Crystals that contain aluminium, with calculated volume per atom and density

For 10 crystals that contain aluminium we calculated the volume per atom and density with PET-OMAD-S, using UPET, and collected the results in the table below. The mean atomic mass is included for reference. It follows from the formula and involves no calculation of the crystal.

\begin{tabular}{lrrr}
\hline
crystal & volume per atom (Å³) & density (g/cm³) & mean atomic mass (u) \\
\hline
HfTi3AlN3 (P-6m2) & 11.70 & 6.9 & 48.89 \\
AlAg (WC type) & 16.08 & 7.0 & 67.43 \\
Al2AsN (Cm) & 15.45 & 3.8 & 35.72 \\
AlGaIn2Sb4 (R3m) & 31.67 & 5.3 & 101.67 \\
Al3GaIn2As3P3 (Cm) & 23.19 & 4.2 & 58.17 \\
InAlSb2 (Pmn2\_1) & 31.67 & 5.1 & 96.33 \\
ScAlInN3 (Imm2) & 10.75 & 5.9 & 38.13 \\
Al5GaAs6 (P3m1) & 22.87 & 4.0 & 54.51 \\
Al5InN6 (P3m1) & 11.26 & 4.1 & 27.81 \\
Al2GaP3 (Imm2) & 20.35 & 2.9 & 36.10 \\
\hline
\end{tabular}

The mean volume per atom is 12.29 Å³ among the 4 crystals that contain nitrogen and 24.30 Å³ among the others. Across the table, a higher mean atomic mass tends to go with a larger volume per atom. Compare HfTi3AlN3 with Al2GaP3. Although HfTi3AlN3 has the higher mean atomic mass (48.89 u, against 36.10 u), its volume per atom of 11.70 Å³ is smaller than the 20.35 Å³ of Al2GaP3. A further exception is AlAg. Its mean atomic mass is higher than that of Al5GaAs6 (67.43 u against 54.51 u), but its volume per atom is smaller (16.08 Å³ against 22.87 Å³).